# Calculated minimum direct gap, ionisation energy and electron affinity for films with (11-20) faces

The minimum direct gap, ionisation energy and electron affinity given below for 9 films with (11-20) faces come from calculations with PBE+D3(BJ) in CP2K. Before the calculations, the structures were relaxed with a different method, LDA.

\begin{tabular}{lrrrrr}
\hline
crystal & crystal structure & film & minimum direct gap (eV) & ionisation energy (eV) & electron affinity (eV) \\
\hline
La2AlGaO6(11-20) & R-3 & 10.8 Å & 3.44 & 6.24 & 2.812 \\
Cd2TeS(11-20) & P3m1 & 4.3 Å & 2.54 & 5.70 & 3.161 \\
ZnTe(11-20) & wurtzite & 6.4 Å & 2.37 & 5.20 & 3.247 \\
LiBSe2(11-20) & P3m1 & 7.0 Å & 1.45 & 4.75 & 3.424 \\
ZnSiN2(11-20) & R3m & 4.5 Å & 1.43 & 5.50 & 4.493 \\
GaInSb2(11-20) & R3m & 4.4 Å & 1.35 & 4.84 & 3.765 \\
Al4C3(11-20) & R-3m & 8.3 Å & 1.18 & 4.63 & 3.693 \\
Hg2TeSe(11-20) & P3m1 & 6.6 Å & 1.15 & 5.21 & 4.078 \\
Hg3TeS2(11-20) & P3m1 & 8.5 Å & 0.74 & 5.13 & 4.385 \\
\hline
\end{tabular}

On the whole, crystals with a larger electron affinity tend to have a smaller minimum direct gap, although the trend is not without exceptions. ZnSiN2(11-20) and Al4C3(11-20) run against this tendency. Although the electron affinity of ZnSiN2(11-20) is larger, 4.493 eV as against 3.693 eV, its minimum direct gap (1.43 eV) is larger than that of Al4C3(11-20) (1.18 eV). Of all the crystals listed, ZnSiN2(11-20) has the largest electron affinity (4.493 eV) and La2AlGaO6(11-20) the smallest (2.812 eV).